**Computed lattice parameter c and density for crystals of space group R3m that contain gold**

The table below gives the lattice parameter c and density of 13 crystals of space group R3m that contain gold, all calculated with PBE in GPAW.

| crystal | c (Å) | density (g/cm³) |
|---|---|---|
| AlAuAsI | 22.6479 | 6.18 |
| Li2Cd4AgAu | 23.2626 | 8.49 |
| Li4Mg2GaAu | 22.6080 | 4.13 |
| AlAuAsCl | 21.4717 | 5.35 |
| Li2Cd4CuAu | 22.8793 | 8.38 |
| AlAgAu | 19.5415 | 10.58 |
| In2Au | 18.9950 | 9.48 |
| GaAuSeS | 18.7803 | 8.10 |
| Mn2CoAuSb2 | 21.5852 | 8.82 |
| ScAuTe2 | 23.3832 | 6.04 |
| Li2ZnCd4Au | 23.3455 | 8.15 |
| InAuTe2 | 22.4132 | 6.81 |
| Li2Cd4AuPt | 22.9222 | 9.73 |

Of all the crystals here, AlAgAu has the highest density (10.58 g/cm³) and Li4Mg2GaAu the lowest (4.13 g/cm³). I can't see any clear relation between density and lattice parameter c in this table. Although GaAuSeS and Li2ZnCd4Au share nearly the same density, 8.10 g/cm³ against 8.15 g/cm³, the lattice parameter c of GaAuSeS is 18.7803 Å and that of Li2ZnCd4Au is 23.3455 Å, a clear difference. PBE usually gives volumes slightly larger than measured ones, and so densities that are slightly too low. The calculations don't establish that all of these crystals can be made. Some are purely hypothetical.